Electronic permittivity, minimum optical phonon frequency and volume per atom for crystals of space group Fm-3m

We calculated the electronic permittivity, minimum optical phonon frequency and volume per atom of 7 crystals of space group Fm-3m with PBE, using VASP. The values are collected below.

| crystal | electronic relative permittivity | min. optical phonon at Γ (cm⁻¹) | volume per atom (Å³) |
|---|---|---|---|
| Rb2NiF6 | 2.259 | 69 | 17.8 |
| RbKZn2F6 | 2.416 | 76 | 14.4 |
| Cs2PdCl6 | 3.130 | 44 | 32.6 |
| Cs2ScAgCl6 | 3.359 | 35 | 29.7 |
| Cs2PtBr6 | 3.497 | 31 | 37.5 |
| YTl2AuCl6 | 3.964 | -64 | 30.6 |
| Ba2YBiO6 | 4.792 | -118 | 16.3 |

There is a general tendency for the electronic permittivity to be lower in crystals where the minimum optical phonon frequency is higher. An exception appears with RbKZn2F6, whose minimum optical phonon frequency of 76 cm⁻¹ exceeds that of Rb2NiF6 (69 cm⁻¹). Its electronic permittivity, 2.416, is nevertheless higher than that of Rb2NiF6, 2.259. The minimum optical phonon frequency is highest for RbKZn2F6 and lowest for Ba2YBiO6, with values of 76 cm⁻¹ and -118 cm⁻¹.

Volumes from PBE tend to be a little above measured values, which makes the densities slightly too low. Negative values here are imaginary frequencies rather than real ones, and they indicate that the structure is unstable in this form.